Listed below are the formation energy, density of states at the Fermi level and lattice parameter a of 9 crystals of space group Fm-3m. The numbers come from calculations with PBEsol as the method and Quantum ESPRESSO as the code.

```
crystal	formation energy (eV/atom)	DOS at the Fermi level (states/eV per atom)	a (Å)
K2HgBiF6	-2.16	0.321	9.4405
Cs2HgBiF6	-2.25	0.350	9.5657
Rb2HgBiF6	-2.20	0.330	9.4848
TaW3	-0.09	0.414	6.3549
Tl2HgBiF6	-1.73	0.278	9.3665
Ca2TiTaO6	-3.08	0.203	7.8340
AlW3	0.16	0.841	6.2595
TiTaPb2O6	-2.29	0.277	7.9670
Sr2TiTaO6	-3.17	0.207	7.9190
```

- The density of states at the Fermi level spans from 0.203 states/eV per atom for Ca2TiTaO6 to 0.841 states/eV per atom for AlW3.
- As a rule, where the formation energy is higher, the density of states at the Fermi level is higher too.
- Compare Tl2HgBiF6 with Cs2HgBiF6: although Tl2HgBiF6 has the higher formation energy, -1.73 eV/atom as opposed to -2.25 eV/atom, its density of states at the Fermi level (0.278 states/eV per atom) is lower than that of Cs2HgBiF6 (0.350 states/eV per atom).
- The series K2HgBiF6 0.321 states/eV per atom, Rb2HgBiF6 0.330 states/eV per atom, Cs2HgBiF6 0.350 states/eV per atom replaces one element by the next one down its group at each step, and the density of states at the Fermi level increases every time.